## Calculated density of states near the Fermi level and distance to the site's neighbours of selenium-doped crystals

The density of states near the Fermi level and distance to the site's neighbours given here for 11 selenium-doped crystals were calculated, with PBEsol as the method and the unnamed code as the code.

| crystal | crystal structure | defect | DOS within 0.4 eV of the Fermi level (states/eV per atom) | mean distance to neighbours (Å) |
|---|---|---|---|---|
| Bi2TeO2 | I4/mmm | Se-doped, cell of 25 atoms | 0.08 | 3.6808 |
| TiC | rock salt | Se-doped, cell of 54 atoms | 0.19 | 2.3466 |
| La2CuO4 | I4/mmm | Se-doped, cell of 35 atoms | 0.28 | 2.7286 |
| TaWMoS6 | – | Se-doped, sheet, cell of 45 atoms | 0.31 | 2.5588 |
| NbB | Cmcm | Se-doped, cell of 28 atoms | 0.32 | 2.2145 |
| Pt3Te4 | R-3m | Se-doped, cell of 28 atoms | 0.33 | 2.5747 |
| ZrN | rock salt | Se-doped, cell of 54 atoms | 0.33 | 2.5194 |
| Ta6C2N | P312 | Se-doped, cell of 27 atoms | 0.36 | 2.3910 |
| HfTaNb2S8 | – | Se-doped, sheet, cell of 36 atoms | 0.36 | 2.5883 |
| AuSnSb | P2_13 | Se-doped, cell of 24 atoms | 0.37 | 2.7256 |
| PdTe | NiAs type | Se-doped, cell of 32 atoms | 0.50 | 2.7294 |

We see no clear connection between the distance to the site's neighbours and the density of states near the Fermi level among these crystals. Of all entries, Se-doped PdTe has the highest density of states near the Fermi level (0.50 states/eV per atom), while Se-doped Bi2TeO2 has the lowest (0.08 states/eV per atom).